Computed phonon-limited resistivity at 300 K and formation energy for crystals that contain boron

The table lists the phonon-limited resistivity at 300 K and formation energy of 6 crystals that contain boron, calculated with PBEsol in the unnamed plane-wave code.

| crystal | resistivity from phonons at 300 K (μΩ cm) | formation energy (eV/atom) |
|---|---|---|
| RuB2 (P6_3/mmc) | 34.66 | -0.315 |
| Ti3AlB (Pm-3m) | 49.02 | -0.403 |
| TaB2 (I4_1/amd) | 8.30 | -0.705 |
| LaMgBN (P4/nmm) | 25.15 | -0.711 |
| VB2 (P6/mmm) | 7.60 | -0.800 |
| NbB (Cmcm) | 8.95 | -0.848 |

RuB2 and NbB mark the two ends of the formation energy range, at -0.315 eV/atom and -0.848 eV/atom respectively. A higher formation energy is, for most entries, accompanied by a higher phonon-limited resistivity at 300 K. RuB2 and Ti3AlB run counter to this tendency. With -0.315 eV/atom, RuB2 has a higher formation energy than Ti3AlB with -0.403 eV/atom, but a lower phonon-limited resistivity at 300 K: 34.66 μΩ cm compared with 49.02 μΩ cm. For TaB2 and LaMgBN, the formation energy is almost the same (-0.705 eV/atom versus -0.711 eV/atom), whereas the phonon-limited resistivity at 300 K differs clearly (8.30 μΩ cm versus 25.15 μΩ cm).